For 18 point defects in crystals that contain aluminium, the outward shift of the neighbours and maximum shift of a host atom given below were obtained from PBEsol calculations performed in VASP 6.6.1.

```
crystal	crystal structure	defect	mean outward shift of neighbours (Å)	max. shift of a host atom (Å)
Al3In2As4P	Imm2	As vacancy (site 2 of 4), cell of 29 atoms	-0.263	0.559
Al2GaIn3N6	P3m1	Al-on-In antisite (site 2 of 3), cell of 36 atoms	-0.209	0.228
AlBSb2	R3m	B vacancy, cell of 27 atoms	-0.180	1.542
Al2InAuP4	Pmm2	P-on-Au antisite, cell of 32 atoms	-0.149	0.205
YAl3	P6_3/mmc	Al-on-Y antisite, cell of 24 atoms	-0.130	0.240
Al10WMo	P312	Al vacancy (site 2 of 5), cell of 35 atoms	-0.037	0.128
MgAl3	Cmmm	Al-on-Mg antisite, cell of 32 atoms	-0.028	0.034
ScAl3O6	Cm	O vacancy (next to 2 Al and 1 Sc), cell of 29 atoms	-0.023	0.115
MgAl4CdO8	F-43m	O vacancy (next to 3 Al and 1 Mg), cell of 27 atoms	-0.018	0.130
AlGa2As2P	Imm2	Ga-on-Al antisite, cell of 30 atoms	-0.004	0.008
Al5GaAs2P4	Cm	Ga-on-As antisite (next to 2 Al and 2 Ga), cell of 36 atoms	0.029	0.141
ScAlN2	R-3m	Sc vacancy, cell of 27 atoms	0.085	0.090
Al2InP3	Imm2	Al-on-P antisite (next to 2 Al and 2 In), cell of 30 atoms	0.107	0.230
Al6InP7	R3m	In-on-Al antisite (site 4 of 6), cell of 42 atoms	0.135	0.144
Sr3AlO	Pm-3m	Sr vacancy, cell of 39 atoms	0.145	0.201
Al4AsP3	Pm	Al-on-P antisite (site 1 of 3), cell of 32 atoms	0.172	0.228
Al2Ga3InN6	P3m1	Ga vacancy (site 1 of 3), cell of 35 atoms	0.201	0.295
Al6SbAs3P2	Cm	Sb-on-P antisite, cell of 36 atoms	0.207	0.223
```

With 0.207 Å, the Sb-on-P antisite in Al6SbAs3P2 shows the largest outward shift of the neighbours of the crystals listed, whereas the As vacancy in Al3In2As4P shows the smallest outward shift of the neighbours, -0.263 Å. In this set, maximum shift of a host atom and outward shift of the neighbours do not appear to be related in any clear way. The Al-on-In antisite in Al2GaIn3N6 and the Al-on-P antisite in Al2InP3 have nearly the same maximum shift of a host atom (0.228 Å and 0.230 Å), but their outward shift of the neighbours differs clearly: -0.209 Å against 0.107 Å.